## Computed density of states near the Fermi level and formation energy of crystals that contain niobium

We calculated the density of states near the Fermi level and formation energy of 11 crystals that contain niobium. The method was PBEsol, and the program was Quantum ESPRESSO. The results are in the table. The mean atomic mass came from the formula alone, not from the calculations.

| crystal | DOS within 0.2 eV of the Fermi level (states/eV per atom) | formation energy (eV/atom) | mean atomic mass (u) |
|---|---|---|---|
| Nb2CoCuSn2 (P3m1) | 0.79 | −0.10 | 91 |
| Nb3Al2Mo3 (R32) | 0.94 | −0.23 | 78 |
| Zr2NbSi2 (P4/mbm) | 0.41 | −0.93 | 66 |
| TaNb2CN2 (P-6m2) | 0.40 | −1.02 | 68 |
| Zr2Nb3C2N3 (R3m) | 0.33 | −1.27 | 53 |
| TaNb3N4 (P-6m2) | 0.09 | −1.37 | 64 |
| Hf2NbCN2 (P-3m1) | 0.31 | −1.42 | 82 |
| TiTaNbN3 (P3m1) | 0.42 | −1.44 | 61 |
| Zr2Nb3N5 (I4/mmm) | 0.41 | −1.50 | 53 |
| Sr2NbPbO6 (Fm-3m) | 0.18 | −2.36 | 57 |
| SrNbO3 (I4/mcm) | 0.26 | −2.95 | 46 |

We saw a tendency in the table. Where the mean atomic mass was higher, the formation energy was mostly higher too. An exception appeared with Hf2NbCN2. Its mean atomic mass of 82 u exceeded the 66 u of Zr2NbSi2. Its formation energy of −1.42 eV/atom was nonetheless lower than that of Zr2NbSi2, which was −0.93 eV/atom. The highest formation energy belonged to Nb2CoCuSn2. It came to −0.10 eV/atom. The lowest belonged to SrNbO3, at −2.95 eV/atom.